Films with (0001) faces: density of states near the Fermi level and work function

We calculated the density of states near the Fermi level and work function of 9 films with (0001) faces. The method was r2SCAN. The program was the unnamed code. The results are collected in the table below.

| crystal | crystal structure | film | DOS within 0.2 eV of the Fermi level (states/eV per atom) | work function (eV) |
|---|---|---|---|---|
| BaMo3Te3(0001) | P6_3/m | 9.1 Å | 0.4 | 3.328 |
| Mg3Sn(0001) | P6_3/mmc | 10.3 Å | 0.4 | 3.666 |
| HfSn2(0001) | – | 13 Å, Sn at the surface | 0.5 | 4.027 |
| BaMo3Se3(0001) | P6_3/m | 11.2 Å | 0.5 | 3.121 |
| Cu(0001) | hcp | 4.1 Å | 0.3 | 4.777 |
| Co3Ir2(0001) | – | 10 Å, Ir at the surface | 1.0 | 5.298 |
| Cu2Sn3(0001) | P6_3/mmc | 12.6 Å | 0.5 | 4.308 |
| Ru3Mo(0001) | P6_3/mmc | 12.9 Å | 0.9 | 4.632 |
| Ti2O3(0001) | R-3c | 4.7 Å | 0.7 | 3.064 |

Let us start with the work function. Co3Ir2(0001) has the largest work function in the table, at 5.298 eV. Ti2O3(0001) has the smallest, at 3.064 eV. Sorting the crystals by density of states near the Fermi level does not sort them by work function. No clear link between the two appears here.